Using the unnamed code and PBEsol, we determined the mean nearest-neighbour distance, density of states near the Fermi level and surface energy of 10 films that contain silicon. The table summarizes these results.

```
crystal           crystal structure    film  mean nearest-neighbour distance (Å)  DOS within 0.2 eV of the Fermi level (states/eV per atom)  surface energy (J/m²)
Si3C(11-20)                     R3m   5.1 Å                               1.9771                                                       0.36                    1.2
CoPtSi2(100)                 Pmn2_1  10.3 Å                               2.2752                                                       0.38                    2.2
IrRuSiGe(110)                  P4mm  10.3 Å                               2.4964                                                       0.51                    1.4
ZrTiSi2Ge2(100)                  C2   8.7 Å                               2.5707                                                       0.46                    1.7
Ni3Pd2PtSi3(010)               Amm2  10.5 Å                               2.3255                                                       0.33                    2.0
NiPdSiGe(010)                Pmc2_1  17.8 Å                               2.3495                                                       0.40                    1.9
Ti2Si3Ge(100)                    C2   8.4 Å                               2.5343                                                       0.48                    1.9
Si2Ge3Pb(010)                  Imm2  12.2 Å                               2.4647                                                       0.21                    1.0
CoNiSiGe(100)                  P2_1   4.5 Å                               2.2544                                                       0.72                    1.6
NiSi(001)                      Pmmn  18.7 Å                               2.3293                                                       0.36                    2.1
```

No clear relation between the density of states near the Fermi level and the mean nearest-neighbour distance was found in this table. The calculations placed CoNiSiGe(100) at the top of the range in density of states near the Fermi level, with 0.72 states/eV per atom, and Si2Ge3Pb(010) at the bottom, with 0.21 states/eV per atom.